We calculated the maximum gap near the Fermi level and change in volume per atom of 13 point defects in crystals that contain silicon with PBEsol, running the calculations in VASP 6.6.1. The table gathers the results.

\begin{tabular}{lrrrr}
\hline
crystal & crystal structure & defect & max. gap near the Fermi level (eV) & change in volume (\%) \\
\hline
Si4Ge5Sn & Cm & Al-doped, cell of 30 atoms & 0.23 & 0.63 \\
Si7Ge & Amm2 & As-doped, cell of 32 atoms & 0.25 & -0.31 \\
ZrSiC2 & P6\_3mc & Al-doped, cell of 32 atoms & 0.81 & 0.90 \\
MgZnSi2As4 & I-4 & 25\% Ga & 0.99 & 1.17 \\
LaTaSi2O8 & I-4m2 & 25\% Sb & 1.09 & 5.75 \\
SiC & Imm2 & 25\% N, −3\% biaxial strain in the (110) plane & 1.22 & -0.69 \\
SiGeO4 & P-42\_1m & Sb-doped, cell of 24 atoms & 1.72 & 5.83 \\
MgZnSiO4 & Cm & Ga-doped, cell of 28 atoms & 2.19 & 2.17 \\
MgSiN2 & Pna2\_1 & C-doped, cell of 32 atoms & 3.05 & 1.29 \\
Hf2SiSnO8 & I-4m2 & Ge-doped, cell of 48 atoms & 3.53 & -1.62 \\
Si3N4 & P6\_3/m & In-doped, cell of 28 atoms & 3.95 & 4.80 \\
SiO2 & C2/c & Ag-doped, cell of 24 atoms & 3.97 & 0.09 \\
Sc2Si2O7 & C2/m & Y-doped, cell of 33 atoms & 4.51 & 1.50 \\
\hline
\end{tabular}

Scanning the maximum gap near the Fermi level column, you will find the largest value for Y-doped Sc2Si2O7, at 4.51 eV, and the smallest for Al-doped Si4Ge5Sn, at 0.23 eV. For maximum gap near the Fermi level and change in volume per atom, this table shows no clear relation. For In-doped Si3N4, the maximum gap near the Fermi level is 3.95 eV and the change in volume per atom is 4.80 %. For Ag-doped SiO2, the maximum gap near the Fermi level is 3.97 eV, close to that of In-doped Si3N4, but the change in volume per atom is 0.09 %. Splitting the table helps here. Crystals that contain germanium, 3 in all, average 0.73 eV in maximum gap near the Fermi level, and the rest average 2.53 eV.